Maximum shift of a host atom and outward shift of the neighbours of point defects in crystals that contain phosphorus

Below are 11 point defects in crystals that contain phosphorus with their maximum shift of a host atom and outward shift of the neighbours. All values were calculated with PET-OMat-S+D3(BJ) using UPET 0.3.1.

| crystal | crystal structure | defect | max. shift of a host atom (Å) | mean outward shift of neighbours (Å) |
|---|---|---|---|---|
| KCd4P3 | R-3m | P-on-Cd antisite (3-fold site), −3% biaxial strain in the (0001) plane, cell of 32 atoms | 0.254 | −0.19 |
| Al2GaIn2P5 | I-4m2 | P vacancy (next to 4 Al), cell of 29 atoms | 0.181 | −0.17 |
| AlGaInP3 | Imm2 | P vacancy (next to 2 Al and 2 Ga), cell of 29 atoms | 0.182 | −0.16 |
| BP | wurtzite | B-on-P antisite, cell of 48 atoms | 0.151 | −0.15 |
| Al3GaP2N2 | Pm | P vacancy (next to 4 Al), cell of 31 atoms | 0.312 | −0.12 |
| GaBPN | P-6m2 | N vacancy, cell of 35 atoms | 0.089 | −0.09 |
| Li4CdP2 | R-3m | Li-on-Cd antisite, cell of 28 atoms | 0.099 | −0.07 |
| AlIn5As5P | Cm | P-on-As antisite (site 2 of 5), cell of 24 atoms | 0.076 | −0.06 |
| TaNb3P4 | C2 | P-on-Ta antisite, cell of 32 atoms | 0.071 | −0.01 |
| Ga5As3P2 | Imm2 | Ga-on-P antisite, cell of 30 atoms | 0.104 | 0.06 |
| Al3Ga2AsP4 | R3m | Ga-on-P antisite (site 3 of 4), cell of 30 atoms | 0.150 | 0.13 |

As a rule, a larger maximum shift of a host atom goes with a smaller outward shift of the neighbours, though not in every case. The P vacancy in Al3GaP2N2 goes against this: its maximum shift of a host atom is larger than that of the P vacancy in Al2GaIn2P5 (0.312 Å against 0.181 Å), yet its outward shift of the neighbours is larger (−0.12 Å against −0.17 Å). Nearly equal maximum shift of a host atom does not mean nearly equal outward shift of the neighbours. For the B-on-P antisite in BP and the Ga-on-P antisite in Al3Ga2AsP4 the maximum shift of a host atom is 0.151 Å and 0.150 Å, the outward shift of the neighbours −0.15 Å and 0.13 Å. Averaged over the 3 crystals that contain arsenic, the outward shift of the neighbours is 0.04 Å. For the remaining crystals it is −0.12 Å.